The table covers 10 crystals that contain nitrogen. Their estimated Vickers hardness and minimum optical phonon frequency were obtained from calculations with PBE in the unnamed plane-wave code.

```
crystal     structure  estimated Vickers hardness (GPa)  min. optical phonon at Γ (cm⁻¹)
GaBPN            P3m1                                18                              158
Al3GaIn2N6       P3m1                                13                               57
AlGa5N6            Cm                                16                              121
Si5GeN8            Pm                                17                              152
AlGa4InN6          Cm                                14                              129
GeSn5N8           I-4                                 7                               80
GaAlN2             Cm                                17                              152
Al6As3P2N        P31m                                 7                               96
AlIn2N3          P3m1                                10                               49
Al5GaN6          P31m                                18                              202
```

Crystals with a higher estimated Vickers hardness tend to have a higher minimum optical phonon frequency as well. The trend does not hold for Al3GaIn2N6 compared with Al6As3P2N. With an estimated Vickers hardness of 13 GPa against 7 GPa, Al3GaIn2N6 still has the lower minimum optical phonon frequency, 57 cm⁻¹ against 96 cm⁻¹. Of the entries, 3 contain indium. Their mean minimum optical phonon frequency is 78 cm⁻¹, compared with 137 cm⁻¹ for the remainder. Al5GaN6 has the highest minimum optical phonon frequency in the table (202 cm⁻¹), and AlIn2N3 has the lowest minimum optical phonon frequency (49 cm⁻¹).